This table summarizes calculated values of formation energy and minimum direct gap for 8 crystals of space group I4/mmm. Each value comes from PBE, as implemented in VASP 6.6.1.

| crystal | formation energy (eV/atom) | minimum direct gap (eV) |
|---|---|---|
| ScAg3Cl4F2 | -1.4445 | 2.76 |
| Mg3ZnSe2S2 | -1.0905 | 1.20 |
| Na3ScCl4F2 | -2.3035 | 4.38 |
| Ga2InN3 | 0.1848 | 1.13 |
| Ca2SiO4 | -2.8994 | 5.12 |
| Na4MgTe2Cl2 | -1.1803 | 1.38 |
| YAl2GaN4 | -0.7714 | 1.50 |
| K2HgO2 | -1.0818 | 2.09 |

Crystals with a higher formation energy tend to have a smaller minimum direct gap. An example of an exception is provided by YAl2GaN4 and Mg3ZnSe2S2. The formation energy is higher for YAl2GaN4 (-0.7714 eV/atom) than for Mg3ZnSe2S2 (-1.0905 eV/atom), but the minimum direct gap is larger for YAl2GaN4, at 1.50 eV against 1.20 eV. The highest formation energy in the table belongs to Ga2InN3 (0.1848 eV/atom), and the lowest to Ca2SiO4 (-2.8994 eV/atom).